Calculations with PBE in FLEUR MaX-R8.1 provided the Fermi velocity, maximum atomic spin moment and degree of spin polarisation near the Fermi level of 16 crystals with the Heusler structure, which are listed in the table below. The crystal structures used in these calculations had previously been relaxed with PBEsol. Unlike the other columns, the mean atomic mass is obtained from the formula rather than from the calculations.

| crystal | mean Fermi velocity (×10⁵ m/s) | max. spin moment of an atom (μB) | mean atomic mass (u) | degree of spin polarisation (%) |
|---|---|---|---|---|
| AlFe2Mo | 1.89 | 0.463 | 59 | 83.95 |
| ZnCo2Ge | 2.58 | 0.077 | 64 | 18.22 |
| Mn2CoRh | 3.34 | 3.073 | 68 | 79.44 |
| FeCoPt2 | 2.64 | 2.998 | 126 | 81.58 |
| TmInAg2 | 1.02 | 1.343 | 125 | 86.10 |
| TbZn2Ga | 1.18 | 5.810 | 90 | 84.10 |
| CdNi2Ru | 1.66 | 1.159 | 83 | 56.11 |
| MnAlNi2 | 4.25 | 3.223 | 50 | 34.00 |
| TbZn2In | 1.05 | 5.803 | 101 | 86.85 |
| CoNi2Rh | 1.84 | 1.885 | 70 | 57.74 |
| MnNi2Ge | 4.02 | 3.263 | 61 | 25.89 |
| GaCoCu2 | 3.82 | 0.688 | 64 | 36.70 |
| MnBe2Co | 4.62 | 2.630 | 33 | 26.80 |
| Fe2CoRh | 3.00 | 2.970 | 68 | 69.84 |
| TbZn2Al | 1.14 | 5.833 | 79 | 86.38 |
| MnCo2Ge | 5.21 | 2.954 | 61 | 98.58 |

The highest Fermi velocity in the table belongs to MnCo2Ge (5.21 ×10⁵ m/s), the lowest to TmInAg2 (1.02 ×10⁵ m/s). A crystal with a higher Fermi velocity usually has a lower mean atomic mass, with some exceptions.

The trend does not hold for FeCoPt2 and TbZn2Al. Although the Fermi velocity of FeCoPt2 is higher, at 2.64 ×10⁵ m/s compared with 1.14 ×10⁵ m/s, its mean atomic mass is higher: 126 u against 79 u. The 5 crystals that contain manganese have a mean Fermi velocity of 4.29 ×10⁵ m/s, while the others average 1.98 ×10⁵ m/s. When one element is exchanged for the next member further down its group, as in TbZn2Al 1.14 ×10⁵ m/s, TbZn2Ga 1.18 ×10⁵ m/s, TbZn2In 1.05 ×10⁵ m/s, the Fermi velocity changes direction along the way.